## Crystals that contain bismuth and their calculated band gaps

Listed here are 11 crystals that contain bismuth together with their band gaps, which were computed with HSE03 using the unnamed plane-wave code. The geometries were taken from an earlier relaxation with PBE. The mean atomic mass is fixed by the formula of each crystal and is therefore not a calculated quantity.

\begin{tabular}{lrrr}
\hline
crystal & structure & band gap (eV) & mean atomic mass (u) \\
\hline
LiTi2BiO6 & P4/mmm & 3.25 & 40.76 \\
LiNb2BiO6 & P4/mmm & 0.00 & 49.77 \\
In5BiSb4 & I-4m2 & 0.00 & 127.01 \\
LiZr2BiO6 & P4/mmm & 2.84 & 49.44 \\
Sc2AlBiO6 & R3 & 3.42 & 42.19 \\
LiGe2BiO6 & P4/mmm & 1.95 & 45.72 \\
TaBiSe2O2 & Cmmm & 0.00 & 96.64 \\
Tl5BiSb4 & I-4m2 & 0.00 & 171.79 \\
K2TaBiO6 & P4/mmm & 0.00 & 56.41 \\
LiHf2BiO6 & P4/mmm & 2.93 & 66.89 \\
ZrCoBi & half-Heusler & 1.16 & 119.71 \\
\hline
\end{tabular}

The series LiTi2BiO6 3.25 eV, LiZr2BiO6 2.84 eV, LiHf2BiO6 2.93 eV shows no steady trend in the band gap down the group. There is a general tendency for the mean atomic mass to be lower in crystals whose band gap is larger.

ZrCoBi and LiNb2BiO6 go against this: ZrCoBi has the larger band gap of the two (1.16 eV against 0.00 eV), yet its mean atomic mass is higher (119.71 u against 49.77 u). Another case of this kind is found in LiHf2BiO6 and LiGe2BiO6. At 2.93 eV, the band gap of LiHf2BiO6 is larger than the 1.95 eV of LiGe2BiO6, but the mean atomic mass of LiHf2BiO6, 66.89 u, is higher than the 45.72 u of LiGe2BiO6. Among the 5 crystals that contain lithium, the band gap averages 2.19 eV, whereas the others give a mean of 0.76 eV.

It should be kept in mind that calculations like these leave open whether all of the crystals can be made, as some exist only on paper.